This table holds calculated density of states near the Fermi level, surface energy and mean nearest-neighbour distance for 11 films with (001) faces. The calculations were done in VASP at the PBEsol level.

| crystal | crystal structure | film | DOS within 0.2 eV of the Fermi level (states/eV per atom) | surface energy (J/m²) | mean nearest-neighbour distance (Å) |
|---|---|---|---|---|---|
| Pt(001) | fcc | 11.8 Å | 1.79 | 2.20 | 2.74 |
| Ti3Sn(001) | Cmcm | 7.0 Å | 1.81 | 1.84 | 2.78 |
| Hf2Ag(001) | I4/mmm | 5.9 Å | 2.06 | 2.96 | 2.92 |
| Ta2WSi6(001) | C222 | 13.0 Å | 0.60 | 2.48 | 2.54 |
| TiTa2N3(001) | I4/mmm | 19.5 Å | 0.43 | 1.24 | 2.11 |
| NbIrSi(001) | Pnma | 7.3 Å | 0.75 | 3.06 | 2.46 |
| Ti2AlCu(001) | P2_1/m | 15.0 Å | 1.22 | 2.55 | 2.61 |
| Cu3Sn(001) | Pmmn | 9.6 Å | 0.39 | 0.98 | 2.56 |
| NiSi(001) | Pmmn | 18.7 Å | 0.36 | 2.14 | 2.33 |
| SbTe2I(001) | Pmma | 17.0 Å | 0.25 | 0.18 | 2.90 |
| Cd(001) | I4/mmm | 7.2 Å | 0.45 | 0.92 | 2.95 |

The highest density of states near the Fermi level in the table belongs to Hf2Ag(001), at 2.06 states/eV per atom. The lowest belongs to SbTe2I(001), at 0.25 states/eV per atom. If one sorts the crystals by density of states near the Fermi level, the surface energy mostly increases along with it: a higher density of states near the Fermi level tends to come with a higher surface energy. The tendency does not hold for Ti3Sn(001) and Ta2WSi6(001). With 1.81 states/eV per atom against 0.60 states/eV per atom, Ti3Sn(001) has the higher density of states near the Fermi level, but with 1.84 J/m² against 2.48 J/m², its surface energy is lower. Likewise, Cd(001) does not follow the tendency when set beside NiSi(001). Although Cd(001) has a higher density of states near the Fermi level than NiSi(001) (0.45 states/eV per atom and 0.36 states/eV per atom), its surface energy is lower, at 0.92 J/m² against 2.14 J/m² for NiSi(001).